### Calculated formation energy and volume per atom of crystals of space group P-6m2 that contain nitrogen

For 9 crystals of space group P-6m2 that contain nitrogen, the formation energy and volume per atom were calculated with PBEsol, using VASP 6.6.1, and are collected in the following table.

<table>
<tr><th>crystal</th><th>formation energy (eV/atom)</th><th>volume per atom (Å³)</th></tr>
<tr><td>Li2NF</td><td>-1.6164</td><td>8.8</td></tr>
<tr><td>Y4ScInN6</td><td>-1.4621</td><td>15.9</td></tr>
<tr><td>HfTa2NbN4</td><td>-1.4519</td><td>10.6</td></tr>
<tr><td>Ta4NbN5</td><td>-1.3640</td><td>10.7</td></tr>
<tr><td>Ti3TaCN3</td><td>-1.3628</td><td>11.5</td></tr>
<tr><td>TiVMo2N4</td><td>-1.1252</td><td>9.4</td></tr>
<tr><td>CaTiN2</td><td>-1.0283</td><td>13.4</td></tr>
<tr><td>TaCrN2</td><td>-0.8770</td><td>9.4</td></tr>
<tr><td>W3Mo2N5</td><td>-0.3984</td><td>10.0</td></tr>
</table>

The volume per atom ranges from 8.8 Å³ for Li2NF to 15.9 Å³ for Y4ScInN6. In this table, the formation energy does not follow the volume per atom in any clear way.